## Values of effective electron mass and band gap obtained for crystals that contain calcium

The table below lists the effective electron mass and band gap of 6 crystals that contain calcium, as calculated with r2SCAN+D3(BJ) in GPAW. Relaxation of the crystal structures had been carried out beforehand with PBE+D3(BJ). Unlike the other columns, the mean atomic mass was taken from the formula rather than calculated.

| crystal | structure | electron mass (mₑ) | band gap (eV) | mean atomic mass (u) |
|---|---|---|---|---|
| Cs2CaH2Cl2 | P4/mmm | 1.15 | 4.26 | 54.1 |
| Rb2CaH2Cl2 | P4/mmm | 0.89 | 4.20 | 40.6 |
| K2CaH2Cl2 | P4/mmm | 0.83 | 4.00 | 27.3 |
| Na2CaH2Cl2 | P4/mmm | 0.63 | 3.17 | 22.7 |
| CaCdCl4 | C2/m | 0.50 | 4.40 | 49.0 |
| CaMgCd2Cl8 | P2/m | 0.48 | 4.45 | 47.7 |

No crystal in the table exceeded CaMgCd2Cl8 in band gap (4.45 eV), and none fell below Na2CaH2Cl2 (3.17 eV). The table showed a tendency for the band gap to be larger in crystals where the mean atomic mass was higher. This tendency did not hold for Cs2CaH2Cl2 and CaMgCd2Cl8. Although Cs2CaH2Cl2 had the higher mean atomic mass (54.1 u against 47.7 u), its band gap of 4.26 eV was smaller than the 4.45 eV of CaMgCd2Cl8.